Computed outward shift of the neighbours, maximum shift of a host atom and defect formation energy for a set of tellurium vacancies in crystals that contain tellurium

Each row gives the outward shift of the neighbours, maximum shift of a host atom and defect formation energy of one of 8 tellurium vacancies in crystals that contain tellurium, as calculated with PET-OMAD-S in UPET.

```
crystal     crystal structure                                                       defect  mean outward shift of neighbours (Å)  max. shift of a host atom (Å)  defect formation energy (eV)
WTeSe                       –                          Te vacancy, sheet, cell of 35 atoms                                -0.061                          0.165                         1.956
GeBiSbTe4                   –  Te vacancy (next to 3 Bi and 3 Ge), sheet, cell of 27 atoms                                -0.123                          0.236                         1.437
Pt2TeSe3                    –                          Te vacancy, sheet, cell of 23 atoms                                -0.045                          0.261                         1.906
Li3TlTe3                Pm-3m                                 Te vacancy, cell of 27 atoms                                 0.188                          0.279                        -0.115
Ga2GeTe4                    –           Te vacancy (next to 6 Ga), sheet, cell of 27 atoms                                 0.194                          0.328                         0.613
HfTe2                       –                          Te vacancy, sheet, cell of 35 atoms                                 0.394                          0.401                         2.373
Zn2HgTe2Se              I-4m2                                 Te vacancy, cell of 29 atoms                                -0.250                          0.956                         1.360
Ge3SnTe4                   Cm                   Te vacancy (site 3 of 4), cell of 31 atoms                                -0.718                          3.243                         1.560
```

Sorting by maximum shift of a host atom gives no recognisable order in outward shift of the neighbours. Of all entries, the Te vacancy in HfTe2 has the largest outward shift of the neighbours, at 0.394 Å, and the Te vacancy in Ge3SnTe4 the smallest, at -0.718 Å.